## Calculated outward shift of the neighbours and maximum shift of a host atom for point defects in crystals that contain oxygen

All values in the following table come from rigid-ion Morse calculations in LAMMPS 22 Jul 2025 and give the outward shift of the neighbours and maximum shift of a host atom of 18 point defects in crystals that contain oxygen.

```
crystal    crystal structure                                                                         defect  mean outward shift of neighbours (Å)  max. shift of a host atom (Å)
Si2GeSnO8               Cmm2                              Sn-on-Si antisite (site 1 of 2), cell of 24 atoms                                   0.1                           0.18
ScAlO3                   R32                                            Sc-on-Al antisite, cell of 40 atoms                                   0.1                           0.14
SiGeO4                P2_1/c                                            Ge-on-Si antisite, cell of 36 atoms                                   0.0                           0.05
Si3GeO8                 Immm                              Ge-on-Si antisite (site 2 of 2), cell of 48 atoms                                   0.0                           0.05
Mg3Mn2O5                C2/m                              Mn-on-Mg antisite (site 2 of 2), cell of 30 atoms                                   0.0                           0.04
MgZn4O5                   Cm                              Mg-on-Zn antisite (site 1 of 4), cell of 30 atoms                                   0.0                           0.03
MgZn5O6                 P31m                              Mg-on-Zn antisite (site 2 of 2), cell of 36 atoms                                   0.0                           0.02
MgZnO2                 P-3m1                              Mg-on-Zn antisite (site 1 of 2), cell of 48 atoms                                   0.0                           0.01
CrFeO3                   R-3                                            Fe-on-Cr antisite, cell of 40 atoms                                   0.0                           0.01
MgCoO2                Pmn2_1                                            Co-on-Mg antisite, cell of 32 atoms                                   0.0                           0.01
Mg5ZnO6                 C2/m                              Zn-on-Mg antisite (site 1 of 3), cell of 24 atoms                                   0.0                           0.01
Mg3ZnO4                 Cmmm                              Zn-on-Mg antisite (site 2 of 2), cell of 32 atoms                                   0.0                           0.02
Mg2ZnO3                 Immm   Zn-on-Mg antisite, +1.5% biaxial strain in the (001) plane, cell of 30 atoms                                   0.0                           0.02
Mg2Zn3O5                 R3m                              Zn-on-Mg antisite (site 2 of 2), cell of 30 atoms                                   0.0                           0.03
Sr2CaO3                P-3m1  Ca-on-Sr antisite, −2.4% biaxial strain in the (0001) plane, cell of 24 atoms                                  -0.1                           0.07
ZrTiO4                 I-4m2                                            Ti-on-Zr antisite, cell of 30 atoms                                  -0.1                           0.13
ScZnAlO4                Imma                                            Al-on-Sc antisite, cell of 28 atoms                                  -0.1                           0.12
SiGeSn2O8               Immm                                            Si-on-Sn antisite, cell of 24 atoms                                  -0.1                           0.31
```

The 4 crystals that contain germanium have a mean maximum shift of a host atom of 0.15 Å, while the others average 0.05 Å. In this table the outward shift of the neighbours and the maximum shift of a host atom show no clear relation to each other.